## Maximum atomic spin moment, volume per atom and band gap on the k-point mesh for crystals of four elements

I calculated the maximum atomic spin moment, volume per atom and band gap on the k-point mesh of 9 crystals of four elements with PBE+U, using VASP, and put the results in the table below. Gaps under 0.1 eV are given as zero. The average atomic mass is fixed by the formula, so it doesn't depend on the calculations.

```
crystal,structure,mean atomic mass (u),max. spin moment of an atom (μB),volume per atom (Å³),gap on the k-point mesh (eV)
MnNiP2O8,P2_1/m,25.3,3.4,11.2,0.3
Na2MnSiO5,P4/nmm,23.2,3.0,12.0,1.1
SrYFe2O5,I4/mmm,40.9,4.1,13.1,1.5
Sr2MnBiO6,Fm-3m,53.5,3.6,13.8,0.0
SrCr2Sb2O8,R-3,43.3,2.9,13.9,0.9
V2Cu2PtO7,Imma,44.7,0.0,15.0,0.2
La3FePbO8,Cmcm,62.1,4.2,15.7,0.5
La3MnPbO8,Cmcm,62.1,2.0,16.3,1.5
SrCrSbO4,Pnma,46.5,2.9,17.1,1.7
```

Crystals with a larger volume per atom mostly have a higher mean atomic mass as well, though not in every case. I'd point to V2Cu2PtO7 and Sr2MnBiO6 as one exception. The volume per atom is 15.0 Å³ for V2Cu2PtO7 and 13.8 Å³ for Sr2MnBiO6, while the mean atomic mass is 44.7 u for V2Cu2PtO7 and 53.5 u for Sr2MnBiO6, so the mean atomic mass of V2Cu2PtO7 is lower despite its larger volume per atom. The volume per atom ranges from 11.2 Å³ for MnNiP2O8 up to 17.1 Å³ for SrCrSbO4.